Below are calculated values of the mean nearest-neighbour distance and density for 14 crystals that contain zirconium. The method is optB88-vdW, and the program is SIESTA. The column with the mean atomic mass is not a computed result. It is derived from the formula.

| crystal | structure | mean nearest-neighbour distance (Å) | density (g/cm³) | mean atomic mass (u) |
|---|---|---|---|---|
| ZrSiO4 | P-3m1 | 1.7633 | 2.19 | 30.6 |
| ZrCl4 | P2/c | 2.4058 | 2.87 | 46.6 |
| ZrTiCl6 | P-31m | 2.4666 | 2.93 | 44.0 |
| BaSrZr2S6 | P-6m2 | 2.7364 | 3.97 | 60.0 |
| ZrO2 | I4_1/amd | 2.0859 | 4.67 | 41.1 |
| ZrTi2VSi4 | Cmmm | 2.6003 | 4.70 | 43.8 |
| ZrTiSe6 | Pm | 2.5632 | 5.30 | 76.6 |
| ZrO2 | Pca2_1 | 2.0808 | 5.89 | 41.1 |
| Zr3CN | R3c | 2.2836 | 6.61 | 59.9 |
| ZrCd2 | P6_3/mmc | 2.9251 | 8.33 | 105.3 |
| Zr5WN6 | C2/m | 2.2568 | 8.43 | 60.3 |
| ZrTaC2 | P4/mmm | 2.2834 | 10.18 | 74.0 |
| Zr3CuAu3Pb2 | P-62m | 2.7488 | 12.01 | 149.2 |
| ZrIr3 | Cu3Au type | 2.8141 | 17.59 | 167.0 |

As a tendency, the mean nearest-neighbour distance is larger in crystals whose mean atomic mass is higher. This does not hold for every pair. Compare Zr5WN6 with ZrTi2VSi4. The mean atomic mass is higher for Zr5WN6 (60.3 u) than for ZrTi2VSi4 (43.8 u). Still, the mean nearest-neighbour distance of Zr5WN6 is smaller, at 2.2568 Å against 2.6003 Å. The mean nearest-neighbour distance of ZrCd2 is 2.9251 Å, the largest in the table. The mean nearest-neighbour distance of ZrSiO4 is 1.7633 Å, the smallest.